Results for crystals that contain aluminium: density and maximum zone-centre phonon frequency without LO shift

Calculations with PET-OMAD-S in UPET were carried out for 8 crystals that contain aluminium. The table gives the resulting density and maximum zone-centre phonon frequency without LO shift.

```
crystal	structure	density (g/cm³)	max. phonon at Γ, no LO shift (cm⁻¹)
NbAl5	P6_322	3.96	360
Sc4AlInSb6	Cm	4.32	283
Al5In2Sb2As5	R3m	4.51	361
Al2InAuP4	Pmm2	4.71	427
Al2Ga2InAs5	Imm2	4.76	369
AlIn2BSb4	Cm	5.52	473
Al2CuAu	P-3m1	7.91	268
Zr2AlRh4Bi	R-3m	10.30	344
```

Of the crystals in the table, AlIn2BSb4 has the highest maximum zone-centre phonon frequency without LO shift at 473 cm⁻¹, and Al2CuAu the lowest at 268 cm⁻¹. No clear relation between the maximum zone-centre phonon frequency without LO shift and the density can be seen in this table. The 5 crystals that contain indium have a mean maximum zone-centre phonon frequency without LO shift of 383 cm⁻¹, compared with 324 cm⁻¹ for the remaining ones.